Below are r2SCAN values of density of states near the Fermi level, maximum shift of a host atom and defect formation energy for 8 point defects in crystals that contain vanadium, all calculated with VASP.

| crystal | crystal structure | defect | DOS within 0.4 eV of the Fermi level (states/eV per atom) | max. shift of a host atom (Å) | defect formation energy (eV) |
|---|---|---|---|---|---|
| VMo3N4 | P-3m1 | B interstitial, cell of 33 atoms | 0.4 | 0.2 | 4.4 |
| Ti5V3Si8 | Cmmm | Ti vacancy (site 1 of 3), cell of 31 atoms | 0.6 | 0.1 | 1.6 |
| Ta2NbVC4 | Pmm2 | Nb-on-C antisite (site 4 of 4), cell of 32 atoms | 0.4 | 0.7 | 5.0 |
| TaVN2 | P-6 | V vacancy (site 2 of 3), cell of 35 atoms | 0.3 | 0.1 | 5.1 |
| TaNbV2O8 | Cmm2 | O vacancy (site 1 of 4), cell of 23 atoms | 0.2 | 0.2 | 5.8 |
| HfV2 | cubic Laves | Hf-on-V antisite, cell of 24 atoms | 1.8 | 0.2 | 0.4 |
| NbVC | P3m1 | B interstitial, cell of 28 atoms | 0.5 | 0.1 | -0.7 |
| VB2 | P6/mmm | N interstitial, cell of 25 atoms | 0.4 | 0.2 | 5.1 |

The Hf-on-V antisite in HfV2 has the highest density of states near the Fermi level (1.8 states/eV per atom) and the O vacancy in TaNbV2O8 the lowest density of states near the Fermi level (0.2 states/eV per atom). The density of states near the Fermi level is usually lower where the defect formation energy is higher. Compared with the B interstitial in NbVC, the Ti vacancy in Ti5V3Si8 has a higher defect formation energy (1.6 eV versus -0.7 eV) and yet a higher density of states near the Fermi level (0.6 states/eV per atom versus 0.5 states/eV per atom). The mean density of states near the Fermi level is 0.3 states/eV per atom among the 3 crystals that contain tantalum and 0.7 states/eV per atom among the rest.